**Formation energies of crystals of space group P3m1 that contain oxygen**

The table below holds 17 crystals of space group P3m1 that contain oxygen. Its columns give the formation energies. The values come from calculations with PBEsol in Quantum ESPRESSO. Note the difference in origin: the mean atomic mass is set by the formula, while the other values are calculated.

```
crystal    formation energy (eV/atom)  mean atomic mass (u)
MgCoO2                        -1.6132                  28.8
BeCd3O4                       -1.2251                  51.3
AlGaCO                        -0.7440                  31.2
W2SiGeO8                      -1.7253                  49.7
AlGaSiO                       -0.4910                  35.2
ScAgSO                        -1.5142                  50.2
ZnCoO2                        -1.0294                  39.1
MgZn4O5                       -1.7131                  36.6
YInO3                         -2.5260                  50.3
MgCd3O4                       -1.3885                  53.2
MgZn2CdO4                     -1.6278                  41.4
Ba2NiPtO6                     -1.6907                  62.4
ScBiO3                        -2.2555                  60.4
SiGe3O8                       -1.8362                  31.2
LaYSc2O6                      -3.4614                  41.4
MnZnCd2O4                     -1.1523                  51.1
MgCdSn4O6                     -1.1906                  59.0
```

- AlGaSiO has the highest formation energy here, -0.4910 eV/atom. LaYSc2O6 has the lowest, -3.4614 eV/atom.
- The formation energy and the mean atomic mass show no clear relation in this table.
- Split the table into two groups. The 3 crystals that contain scandium average -2.4104 eV/atom in formation energy. The rest average -1.4252 eV/atom.